What this table holds is the defect formation energy and maximum gap near the Fermi level of 8 oxygen vacancies. None of it is measured: every value comes from r2SCAN calculations run in VASP 6.6.1.

| crystal | crystal structure | defect | defect formation energy (eV) | max. gap near the Fermi level (eV) |
|---|---|---|---|---|
| Al2CoO4 | spinel | O vacancy, cell of 55 atoms | 6.543 | 1.451 |
| Zr2HfTiO8 | C222 | O vacancy (next to 1 Hf, 1 Ti and 1 Zr), cell of 35 atoms | 6.407 | 3.009 |
| Sc2SO2 | P6_3/mmc | O vacancy, cell of 29 atoms | 6.294 | 1.587 |
| SnO2 | P3_221 | O vacancy, cell of 26 atoms | 0.150 | 2.481 |
| Sr2GaSbO6 | I4/m | O vacancy (4-fold site), cell of 39 atoms | 4.031 | 1.880 |
| CaCdSi2O6 | C2/c | O vacancy (site 1 of 3), cell of 39 atoms | 6.412 | 3.909 |
| TiZnO3 | R-3 | O vacancy, cell of 39 atoms | 5.480 | 1.647 |
| Sc2AlGaO6 | Cm | O vacancy (next to 2 Al and 1 Sc), cell of 29 atoms | 6.261 | 2.068 |

If you run down the column, the O vacancy in CaCdSi2O6 has the largest maximum gap near the Fermi level at 3.909 eV, and the O vacancy in Al2CoO4 has the smallest at 1.451 eV. Knowing the defect formation energy of a crystal here doesn't tell you much about its maximum gap near the Fermi level, since the two aren't related in any obvious way. The O vacancy in Zr2HfTiO8 and the O vacancy in Sc2SO2 have nearly the same defect formation energy, 6.407 eV and 6.294 eV, yet their maximum gaps near the Fermi level are clearly apart, at 3.009 eV and 1.587 eV. All the defects are neutral, with energies taken for atoms exchanged with the pure elements.